Crystals of space group P-3m1: elastic constant C33 and shear modulus

The table holds calculated elastic constant C33 and shear modulus for 11 crystals of space group P-3m1. All runs used MACE-MPA-0 in MACE.

```
crystal      C33 (GPa)  shear modulus (GPa)
Sc2GaInO6        231.9                   42
K3IBr2            18.9                    6
MgBe2As2         151.5                   38
TiTaC            349.6                   71
Al6NiAg3         142.1                   25
Ni6Cu2AuSn3      239.6                   27
LuScIn2O6        215.3                   56
SrCaO2           247.6                   48
Sc2AlN3          471.2                  143
Cd6SeS5          107.2                   30
CaSi2Ge2          83.0                   12
```

The shear modulus is highest for Sc2AlN3 and lowest for K3IBr2, at 143 GPa and 6 GPa respectively. On the whole, the elastic constant C33 follows the shear modulus: a higher shear modulus mostly comes with a higher elastic constant C33. MgBe2As2 and Ni6Cu2AuSn3 do not fit the tendency. With 38 GPa against 27 GPa, MgBe2As2 has the higher shear modulus, while its elastic constant C33 of 151.5 GPa is lower than the 239.6 GPa of Ni6Cu2AuSn3.